Distance to the site's neighbours and change in volume per atom in a set of point defects in crystals that contain aluminium

For 10 point defects in crystals that contain aluminium we calculated the distance to the site's neighbours and change in volume per atom with rev-vdW-DF2, using CP2K 2026.2, and the results are collected in the following table.

| crystal | crystal structure | defect | mean distance to neighbours (Å) | change in volume (%) |
|---|---|---|---|---|
| AlSb | Cmc2_1 | 6.25% Te, +0.5% biaxial strain in the (11-20) plane | 2.78 | 0.81 |
| Al3Ni2Pt | Cmmm | 16.7% Ga | 2.74 | 0.46 |
| AlGaInAs3 | Imm2 | 16.7% Se | 2.68 | 3.31 |
| AlAs | zinc blende | Cl-doped, cell of 54 atoms | 2.66 | 0.35 |
| AlRu | CsCl type | 12.5% Nb | 2.65 | 2.33 |
| Al2Ga3SbAs4 | R3m | 8.33% Se | 2.60 | 0.91 |
| Al2Ga2Sb2AsP | Pm | 12.5% Si | 2.55 | 0.06 |
| Al2PN | R3m | Si-doped, cell of 28 atoms | 2.39 | 4.42 |
| YSc2AlN4 | C2/m | 12.5% Zr, +1% biaxial strain in the (100) plane | 2.27 | 0.17 |
| AlB3P4 | P-4m2 | 12.5% Se | 2.19 | 2.50 |

The distance to the site's neighbours spans from 2.19 Å for AlB3P4 with 12.5% Se to 2.78 Å for AlSb with 6.25% Te. We see no clear link between the distance to the site's neighbours and the change in volume per atom among these crystals. Averaged over the 3 crystals that contain phosphorus, the distance to the site's neighbours is 2.38 Å. For the rest it is 2.63 Å. The distance to the site's neighbours is almost identical for Cl-doped AlAs and AlRu with 12.5% Nb, 2.66 Å against 2.65 Å, yet their changes in volume per atom differ clearly, 0.35 % against 2.33 %.